# Mean nearest-neighbour distance, surface energy and band gap of films with (001) faces

Here are mean nearest-neighbour distance, surface energy and band gap of 6 films with (001) faces. Every number comes from a vdW-DF-cx calculation in SIESTA 5.4.2.

| crystal | crystal structure | film | mean nearest-neighbour distance (Å) | surface energy (J/m²) | band gap (eV) |
|---|---|---|---|---|---|
| Al4Ni3(001) | C2/m | 13.6 Å | 2.40 | 1.85 | 0.000 |
| AlAu2(001) | I4/mmm | 17.5 Å | 2.74 | 1.80 | 0.000 |
| Pd(001) | fcc | 11.7 Å | 2.74 | 2.11 | 0.000 |
| ZnO(001) | rock salt | 19.2 Å | 2.13 | 1.19 | 1.000 |
| Ba2SnO4(001) | I4/mmm | 6.6 Å | 2.30 | 0.74 | 2.521 |
| NaCl(001) | rock salt | 8.4 Å | 2.81 | 0.30 | 5.321 |

There is an inverse tendency between surface energy and band gap. Where the surface energy is higher, the band gap is mostly smaller.